Calculated work function and density of states near the Fermi level of films that contain vanadium

The table lists the work function and density of states near the Fermi level of 12 films that contain vanadium. All values were calculated with PBEsol in GPAW 26.7.0. Structure relaxation was done earlier, with PBE.

| crystal | crystal structure | film | work function (eV) | DOS within 0.2 eV of the Fermi level (states/eV per atom) |
|---|---|---|---|---|
| TaVC2(110) | P4/mmm | 6.5 Å | 3.92 | 0.65 |
| VMoGe4(010) | P2_1/m | 6.9 Å | 4.61 | 0.74 |
| Nb2VCN2(001) | I4/mmm | 6.7 Å | 3.18 | 0.63 |
| VB2(11-20) | P6/mmm | 7.5 Å | 5.28 | 0.36 |
| VMoH(010) | Cm | 6.3 Å | 4.11 | 0.71 |
| Hf2TiVSi4(100) | – | 7 Å, V at the surface | 4.07 | 0.66 |
| VB(001) | Cmcm | 8.9 Å | 4.01 | 0.46 |
| HfTa2V2C5(010) | Imm2 | 4.4 Å | 3.62 | 0.43 |
| VO2(100) | P4_2/mnm | 9.2 Å | 5.88 | 0.42 |
| VSi2(0001) | P6_222 | 12.7 Å | 4.23 | 0.84 |
| TiVSi4(110) | F222 | 8.1 Å | 4.18 | 0.67 |
| NbVC2(110) | P4/mmm | 6.5 Å | 3.86 | 0.64 |

Sort the crystals by work function. The density of states near the Fermi level then rises and falls without a clear trend. Hf2TiVSi4(100) and VB(001) are almost alike in work function, with 4.07 eV and 4.01 eV. In density of states near the Fermi level they are clearly apart, with 0.66 states/eV per atom and 0.46 states/eV per atom.

Of all the crystals, VSi2(0001) has the highest density of states near the Fermi level. It is 0.84 states/eV per atom. At the other end stands VB2(11-20), with 0.36 states/eV per atom. 3 crystals in the table contain silicon. Their mean density of states near the Fermi level is 0.72 states/eV per atom. The other crystals have a mean density of states near the Fermi level of 0.56 states/eV per atom.